The table below lists the shear modulus, bulk modulus and transverse speed of sound of 13 crystals that contain cobalt, all calculated with PET-OMat-S in UPET.

| crystal | shear modulus (GPa) | bulk modulus (GPa) | transverse speed of sound (km/s) |
|---|---|---|---|
| Mn3Co2PtGe6 (Cmmm) | 74.26 | 146.43 | 3.0 |
| MnFeCo2Ni2 (P4mm) | 69.97 | 87.58 | 2.8 |
| MnFeCo (Cmmm) | 80.07 | 165.09 | 3.1 |
| CoNiP2 (Pmma) | 71.53 | 176.08 | 3.4 |
| V12FeCoNi2 (Fm-3) | 90.30 | 190.33 | 3.6 |
| FeCoRuGe (P3m1) | 71.81 | 195.33 | 2.8 |
| Ti3Co (P4/mmm) | 51.19 | 127.79 | 3.0 |
| CoPd2PtSi4 (Pm) | 65.37 | 159.93 | 2.8 |
| Co9RhIr2 (P-62m) | 107.81 | 198.49 | 3.0 |
| ZnCo2Te4 (spinel) | 27.85 | 61.87 | 2.0 |
| Sc3CoCu2 (P-3m1) | 40.68 | 97.57 | 2.7 |
| CeCoRu (Imma) | 11.88 | 128.78 | 1.1 |
| MnAlCo2 (Pm-3m) | 94.23 | 185.66 | 3.6 |

On the whole, the transverse speed of sound rises along with the shear modulus: where the shear modulus is higher, the transverse speed of sound is usually higher too. Not every pair follows the trend. Compare FeCoRuGe and Ti3Co: the shear modulus is 71.81 GPa for FeCoRuGe and 51.19 GPa for Ti3Co, while the transverse speed of sound is 2.8 km/s and 3.0 km/s, so here the transverse speed of sound is lower for the crystal whose shear modulus is higher. You will find one more exception when you look at Co9RhIr2 and CoNiP2: the shear modulus of Co9RhIr2 is higher, 107.81 GPa against 71.53 GPa, while its transverse speed of sound is still lower, 3.0 km/s compared with 3.4 km/s.